**Properties of elemental crystals: density and volume per atom**

The table below lists the density and volume per atom of 10 elemental crystals, calculated with HSE06 in VASP.

```json
[
  {"crystal": "Na", "structure": "fcc", "density (g/cm³)": 1.01, "volume per atom (Å³)": 37.8},
  {"crystal": "Ca", "structure": "I4/mmm", "density (g/cm³)": 1.50, "volume per atom (Å³)": 44.4},
  {"crystal": "Rb", "structure": "fcc", "density (g/cm³)": 1.54, "volume per atom (Å³)": 92.0},
  {"crystal": "Ga", "structure": "Pm-3m", "density (g/cm³)": 5.92, "volume per atom (Å³)": 19.6},
  {"crystal": "Pb", "structure": "diamond", "density (g/cm³)": 7.98, "volume per atom (Å³)": 43.1},
  {"crystal": "Cu", "structure": "fcc", "density (g/cm³)": 8.79, "volume per atom (Å³)": 12.0},
  {"crystal": "Pb", "structure": "bcc", "density (g/cm³)": 10.70, "volume per atom (Å³)": 32.2},
  {"crystal": "Pb", "structure": "fcc", "density (g/cm³)": 11.22, "volume per atom (Å³)": 30.7},
  {"crystal": "Au", "structure": "fcc", "density (g/cm³)": 18.47, "volume per atom (Å³)": 17.7},
  {"crystal": "Pt", "structure": "bcc", "density (g/cm³)": 21.10, "volume per atom (Å³)": 15.3}
]
```

Across the table, the volume per atom is usually smaller where the density is higher. The tendency does not hold for Rb and Na: Rb has the higher density of the two, 1.54 g/cm³ against 1.01 g/cm³, but its volume per atom, 92.0 Å³, is larger than that of Na, 37.8 Å³. The higher density of Rb compared with Na comes entirely from atomic mass. Its atoms average 85.5 u, those of Na 23.0 u, and this more than makes up for the larger volume per atom of Rb.